Screening results: gap between filled and empty levels and defect formation energy for point defects in crystals that contain oxygen

This table brings together the gap between filled and empty levels and defect formation energy of 9 point defects in crystals that contain oxygen. The numbers come from calculations with PBE in Quantum ESPRESSO.

| crystal | crystal structure | defect | gap between filled and empty levels (eV) | defect formation energy (eV) |
|---|---|---|---|---|
| ScGa3O6 | R3 | Sc-on-Ga antisite (site 3 of 3), cell of 40 atoms | 3.255 | -4.2 |
| MgBe3O4 | Cm | Mg-on-Be antisite (site 3 of 3), cell of 32 atoms | 5.492 | 0.7 |
| GaInO3 | R3c | In-on-Ga antisite, cell of 40 atoms | 1.524 | 0.8 |
| YTaO4 | P2/c | H interstitial, cell of 25 atoms | 0.359 | 2.2 |
| GeSn3O8 | P2/m | O vacancy (site 2 of 4), cell of 23 atoms | 0.051 | 3.7 |
| MgZn5O6 | R3 | O vacancy (site 1 of 4), cell of 23 atoms | 1.260 | 4.2 |
| Al2GaInO6 | Cm | O vacancy (next to 2 Al and 1 Ga), cell of 29 atoms | 2.045 | 4.6 |
| Al3InO6 | R3 | Al vacancy (site 2 of 3), cell of 39 atoms | 0.000 | 11.6 |
| KTaO3 | cubic perovskite | Ta vacancy, cell of 34 atoms | 0.000 | 17.8 |

- Crystals with a larger gap between filled and empty levels mostly have a lower defect formation energy, though the trend is not strict.
- Compare the O vacancy in Al2GaInO6 with the H interstitial in YTaO4: the gap between filled and empty levels is larger for the O vacancy in Al2GaInO6 (2.045 eV against 0.359 eV), while the defect formation energy is higher (4.6 eV against 2.2 eV).
- Averaged over the 3 crystals that contain gallium, the defect formation energy is 0.4 eV. For the others it is 6.7 eV.

Each defect is neutral, and any atom added or removed is exchanged with its pure element.